We calculate the band gap and ionisation energy of 10 films that contain zinc with PBEsol in SIESTA and collect the values in the table below.

```json
[
  {"crystal": "ZnP2(001)", "crystal structure": "P4_12_12", "film": "18.4 Å", "band gap (eV)": 1.4, "ionisation energy (eV)": 4.80},
  {"crystal": "ZnCdO2(11-20)", "crystal structure": "R3m", "film": "8.4 Å", "band gap (eV)": 0.9, "ionisation energy (eV)": 5.59},
  {"crystal": "RbZnBr3(10-10)", "crystal structure": "P6_3/mmc", "film": "6.4 Å", "band gap (eV)": 3.6, "ionisation energy (eV)": 5.53},
  {"crystal": "Zn5Se4S(100)", "crystal structure": "I-4m2", "film": "5.9 Å", "band gap (eV)": 2.2, "ionisation energy (eV)": 5.79},
  {"crystal": "LiZnN(110)", "crystal structure": "–", "film": "10 Å, Li at the surface", "band gap (eV)": 0.7, "ionisation energy (eV)": 3.72},
  {"crystal": "Mg2ZnCdO4(110)", "crystal structure": "P4mm", "film": "11.0 Å", "band gap (eV)": 1.1, "ionisation energy (eV)": 4.56},
  {"crystal": "Mg3ZnO4(110)", "crystal structure": "–", "film": "12 Å, Zn at the surface", "band gap (eV)": 1.3, "ionisation energy (eV)": 5.24},
  {"crystal": "ZnO(110)", "crystal structure": "zinc blende", "film": "8.1 Å", "band gap (eV)": 1.5, "ionisation energy (eV)": 5.83},
  {"crystal": "BaZn2As2(101)", "crystal structure": "I4/mmm", "film": "11.7 Å", "band gap (eV)": 0.4, "ionisation energy (eV)": 4.33},
  {"crystal": "Zn4Se3S(11-20)", "crystal structure": "R3m", "film": "3.9 Å", "band gap (eV)": 3.1, "ionisation energy (eV)": 5.85}
]
```

The ionisation energy ranges from 3.72 eV for LiZnN(110) to 5.85 eV for Zn4Se3S(11-20). A higher ionisation energy tends to go with a larger band gap.

ZnCdO2(11-20) and ZnP2(001) go against this tendency: ZnCdO2(11-20) has the higher ionisation energy (5.59 eV against 4.80 eV), yet its band gap is smaller (0.9 eV against 1.4 eV). The ionisation energy barely separates ZnO(110) (5.83 eV) from Zn4Se3S(11-20) (5.85 eV), while the band gap does: 1.5 eV against 3.1 eV.